For 9 crystals of space group Pmn2_1, minimum direct gaps as calculated with PBE using GPAW 26.7.0. The structures used had been relaxed with PBEsol. Mean atomic mass: from the formula, not from the calculations.

\begin{tabular}{lrr}
\hline
crystal & minimum direct gap (eV) & mean atomic mass (u) \\
\hline
LiCuI2 & 2.060 & 81 \\
MgCdSe2 & 1.470 & 74 \\
Ga2AsP & 1.172 & 61 \\
LiCuBr2 & 1.512 & 58 \\
LiCuCl2 & 1.707 & 35 \\
SnSiO4 & 1.818 & 35 \\
ZrTiO4 & 3.261 & 34 \\
Al3InN4 & 2.096 & 31 \\
Li3VO4 & 3.994 & 17 \\
\hline
\end{tabular}

- Crystals with a higher mean atomic mass mostly have a smaller minimum direct gap.
- LiCuI2 and LiCuBr2 go against this. LiCuI2 has the higher mean atomic mass (81 u against 58 u) but a larger minimum direct gap (2.060 eV against 1.512 eV).
- LiCuCl2 1.707 eV, LiCuBr2 1.512 eV, LiCuI2 2.060 eV: only one element changes, down a group, and minimum direct gap does not move one way only.
- The largest minimum direct gap belongs to Li3VO4 at 3.994 eV, the smallest minimum direct gap to Ga2AsP at 1.172 eV.
- Crystals that contain oxygen (3 of them) average 3.024 eV in minimum direct gap, against 1.669 eV for the others.